Here are 10 point defects in crystals that contain manganese with their density of states near the Fermi level and maximum atomic spin moment. The values were calculated with r2SCAN, using VASP. The structures were not relaxed with the same method. That step had been done with PBE beforehand.

```
crystal      crystal structure                                              defect  DOS within 0.4 eV of the Fermi level (states/eV per atom)  max. spin moment of an atom (μB)
MnFe3Ni4                I4/mmm                                            16.7% Cr                                                      0.864                             3.574
Mn3Si                    Fm-3m         Mn vacancy (next to 8 Mn), cell of 31 atoms                                                      0.825                             2.940
CaMnSi                  P4/nmm                          Ge-doped, cell of 24 atoms                                                      0.679                             3.149
Mn2FeCo3Ni6               Pmm2                                            16.7% Li                                                      0.673                             3.639
MnFe2Co2Ni7               Pmmm                                            14.3% Cu                                                      0.547                             3.625
MnInNi2                Heusler                        Mn vacancy, cell of 31 atoms                                                      0.539                             3.922
NaMnP                   P4/nmm                                               25% S                                                      0.523                             2.328
MnNiGe                P6_3/mmc                                              25% Au                                                      0.487                             3.982
MnPtSb            half-Heusler                 Sb-on-Mn antisite, cell of 24 atoms                                                      0.307                             4.155
HfMnBe24                  C2/m  Hf-on-Be antisite (site 6 of 10), cell of 26 atoms                                                      0.181                             2.673
```

I could not find any clear connection between the density of states near the Fermi level and the maximum atomic spin moment in these crystals. The maximum atomic spin moment is largest for the Sb-on-Mn antisite in MnPtSb (4.155 μB) and smallest for NaMnP with 25% S (2.328 μB). Among the 5 crystals that contain nickel, the maximum atomic spin moment averages 3.748 μB, while the other crystals average 3.049 μB.